The table below gives calculated formation energy and minimum direct gap for 13 crystals of two elements, obtained with PBEsol as implemented in SIESTA. Mean atomic mass depends only on the formula, so it is listed as given rather than computed.

| crystal | structure | formation energy (eV/atom) | minimum direct gap (eV) | mean atomic mass (u) |
|---|---|---|---|---|
| CaF2 | Pmc2_1 | -3.8836 | 6.60 | 26.0 |
| Al2O3 | R-3c | -3.1111 | 6.04 | 20.4 |
| CaCl2 | Pnnm | -2.5568 | 5.39 | 37.0 |
| BaO2 | Pnma | -2.1204 | 3.65 | 56.4 |
| MgS | NiAs type | -1.5858 | 3.45 | 28.2 |
| MgO | R3m | -2.7713 | 3.28 | 20.2 |
| SrO | rock salt | -2.9748 | 3.26 | 51.8 |
| CaC2 | I4/mmm | 0.1199 | 2.10 | 21.4 |
| GaO | I4/mmm | -1.5755 | 1.30 | 42.9 |
| PtI2 | P2_1/c | -0.3423 | 0.94 | 149.6 |
| GeO2 | P4_2/mnm | -1.6484 | 0.92 | 34.9 |
| OsSe2 | Pnnm | -0.0577 | 0.64 | 116.1 |
| SiGe5 | P3m1 | 0.0100 | 0.19 | 65.2 |

On the whole, formation energy and minimum direct gap move in opposite directions: where the formation energy is higher, the minimum direct gap tends to be smaller. One counter-example is BaO2, whose formation energy of -2.1204 eV/atom is higher than the -2.9748 eV/atom of SrO. Even so, its minimum direct gap is larger, at 3.65 eV compared with 3.26 eV.